Calculated values for titanium vacancies, maximum shift of a host atom, defect formation energy and density of states near the Fermi level

The following table gives calculated maximum shift of a host atom, defect formation energy and density of states near the Fermi level for 10 titanium vacancies. The calculations used r2SCAN and were carried out in the unnamed plane-wave code.

\begin{tabular}{lrrrrr}
\hline
crystal & crystal structure & defect & max. shift of a host atom (Å) & defect formation energy (eV) & DOS within 0.4 eV of the Fermi level (states/eV per atom) \\
\hline
Ti5Ga4 & P6\_3/mcm & Ti vacancy (11-fold site), cell of 35 atoms & 0.45 & 0.62 & 0.918 \\
TiGe2 & Fddd & Ti vacancy, cell of 35 atoms & 0.13 & 2.08 & 0.423 \\
Zr2HfTiSi4 & Pm & Ti vacancy, cell of 31 atoms & 0.06 & 3.42 & 0.377 \\
Ti4Si5Ge3 & C2 & Ti vacancy (site 2 of 3), cell of 35 atoms & 0.19 & 3.70 & 0.387 \\
Ti2CoNiSi8 & Cmmm & Ti vacancy, cell of 23 atoms & 0.10 & 4.23 & 0.344 \\
Ti5Ru4W & P4/mmm & Ti vacancy (site 1 of 3), cell of 39 atoms & 0.12 & 4.56 & 0.569 \\
TiReSi & P-62m & Ti vacancy, cell of 26 atoms & 0.15 & 4.80 & 0.465 \\
Ti2NbWO8 & Pm & Ti vacancy (site 1 of 2), cell of 23 atoms & 0.27 & 5.22 & 0.143 \\
TiC & R-3m & Ti vacancy, +3\% biaxial strain in the (111) plane, cell of 31 atoms & 0.08 & 7.08 & 0.227 \\
Ti2NbVO8 & Cmm2 & Ti vacancy (site 1 of 2), cell of 23 atoms & 0.31 & 7.41 & 0.000 \\
\hline
\end{tabular}

Of the crystals listed, the Ti vacancy in Ti5Ga4 has the highest density of states near the Fermi level (0.918 states/eV per atom) and the Ti vacancy in Ti2NbVO8 has the lowest density of states near the Fermi level (0.000 states/eV per atom). Sorting by density of states near the Fermi level and by defect formation energy gives broadly opposite orders, since crystals with a higher density of states near the Fermi level tend to have a lower defect formation energy. When the Ti vacancy in Ti5Ru4W and the Ti vacancy in Zr2HfTiSi4 are compared, the tendency is reversed: the Ti vacancy in Ti5Ru4W has the higher density of states near the Fermi level, 0.569 states/eV per atom against 0.377 states/eV per atom, yet its defect formation energy is higher, 4.56 eV against 3.42 eV.

The pure elements serve as the source and sink for exchanged atoms, and all defects are neutral.